# Calculated formation energy, volume per atom and band gap of crystals that contain selenium

Using r2SCAN+D3(BJ) as implemented in VASP, we computed the formation energy, volume per atom and band gap of 15 crystals that contain selenium. The table below summarizes these values. Unlike the other columns, the mean atomic mass comes from the formula rather than from the calculations.

| crystal | structure | formation energy (eV/atom) | volume per atom (Å³) | mean atomic mass (u) | band gap (eV) |
|---|---|---|---|---|---|
| ReWSe2S2 | P3m1 | -0.52 | 19.051 | 98.7 | 0.0 |
| TaWMo2Se8 | Pmm2 | -0.75 | 20.839 | 99.0 | 0.0 |
| Mo2TeSe3 | P-6m2 | -0.62 | 21.615 | 92.7 | 0.2 |
| ZrTaW2Se8 | Pmm2 | -0.82 | 22.006 | 106.0 | 0.0 |
| Re2Te3Se | P2_1/m | -0.08 | 24.314 | 139.0 | 0.0 |
| Ti4Te3Se5 | Pm | -0.99 | 24.409 | 80.8 | 0.0 |
| Hf4TeSe3S4 | P1 | -1.65 | 24.684 | 100.6 | 0.7 |
| Zr5TeSe8S | P3m1 | -1.55 | 25.733 | 83.2 | 0.0 |
| Ga8Te4Se3S | P3m1 | -0.52 | 26.937 | 83.6 | 0.6 |
| K2SeBr3Cl3 | R-3m | -1.27 | 28.725 | 55.9 | 2.2 |
| Ga3Te2Se | C2/m | -0.48 | 28.862 | 90.6 | 1.3 |
| Sc6Te7Se2 | C2/m | -1.51 | 28.884 | 88.1 | 1.0 |
| Rb3KSe2Br6Cl6 | R3m | -1.30 | 29.630 | 63.6 | 2.3 |
| Bi2As4Te8Se | Cm | -0.08 | 29.770 | 121.2 | 0.5 |
| Se2C | rutile | 0.68 | 30.620 | 56.7 | 2.5 |

In general, the band gap is larger where the volume per atom is larger, although the trend is not strict. The trend does not hold for Bi2As4Te8Se and K2SeBr3Cl3. Although the volume per atom of Bi2As4Te8Se, 29.770 Å³, is larger than that of K2SeBr3Cl3, 28.725 Å³, its band gap is smaller, at 0.5 eV against 2.2 eV. Another case that runs against the trend involves Zr5TeSe8S and Mo2TeSe3. Although the volume per atom of Zr5TeSe8S is larger (25.733 Å³ versus 21.615 Å³), its band gap (0.0 eV) is smaller than that of Mo2TeSe3 (0.2 eV). Of all the entries, Se2C reaches the largest volume per atom, 30.620 Å³, whereas ReWSe2S2 shows the smallest, 19.051 Å³. Of the entries, 3 crystals contain tungsten, and their mean volume per atom is 20.632 Å³, whereas the remaining crystals average 27.015 Å³.